Listed below are the electron affinity and ionisation energy of 8 sheets that contain antimony. The numbers come from calculations with PBE+D3(BJ) as the method and Quantum ESPRESSO as the code.

| crystal | form | electron affinity (eV) | ionisation energy (eV) |
|---|---|---|---|
| Bi2Sb4Te9 | 2 layers | 4.329 | 4.8 |
| Sb2Te3 | parallel, Te over Te | 4.138 | 4.7 |
| Sb4Se3S3 | 2 layers | 4.995 | 5.4 |
| Sb2TeSe2 | 2 layers | 4.674 | 5.1 |
| BiSb3Te2Se4 | single layer | 4.635 | 5.5 |
| BiSb5Te9 | 2 layers | 4.297 | 4.7 |
| Bi2Sb2Te5Se | single layer | 4.365 | 5.1 |
| Sb4Te4SeS | single layer | 4.162 | 4.9 |

If only the 5 crystals that contain selenium are taken, the mean ionisation energy is 5.2 eV. For the crystals that remain it is 4.7 eV. As a rule, where the electron affinity is larger, the ionisation energy is higher too. Bi2Sb4Te9 and Sb4Te4SeS go against this tendency: Bi2Sb4Te9 has the larger electron affinity (4.329 eV against 4.162 eV), yet its ionisation energy is lower, 4.8 eV against 4.9 eV.